Calculation of formation energy and elastic constant C13 for crystals of three elements

For 13 crystals of three elements, the formation energy and elastic constant C13 were calculated with PET-OMat-S using UPET 0.3.1, and the values are given below.

| crystal | structure | formation energy (eV/atom) | C13 (GPa) |
|---|---|---|---|
| WMoSi | P3m1 | 0.177 | 194 |
| Co2IrRu | P4/mmm | 0.095 | 174 |
| AlCuPd2 | I4/mmm | -0.636 | 142 |
| Nb2MnFe | P4/mmm | -0.078 | 132 |
| TaNb2P3 | P-6m2 | -0.967 | 129 |
| Ni2RuSi6 | P-3m1 | -0.347 | 126 |
| NiCu6Pt | P-6m2 | -0.043 | 104 |
| TiMo3C4 | P3m1 | 0.009 | 94 |
| Al2Ni3Cu3 | R-3m | -0.292 | 85 |
| CdAg2Au | P3m1 | -0.049 | 70 |
| Ti3MoGe2 | P-3m1 | -0.478 | 65 |
| ScIn3C3 | P6_3/mmc | 0.536 | 47 |
| LaLuH6 | R-3m | -0.558 | 28 |

The formation energy does not follow the elastic constant C13 in any clear way here. For ScIn3C3 a formation energy of 0.536 eV/atom was obtained, the highest in the set, and for TaNb2P3 one of -0.967 eV/atom, the lowest.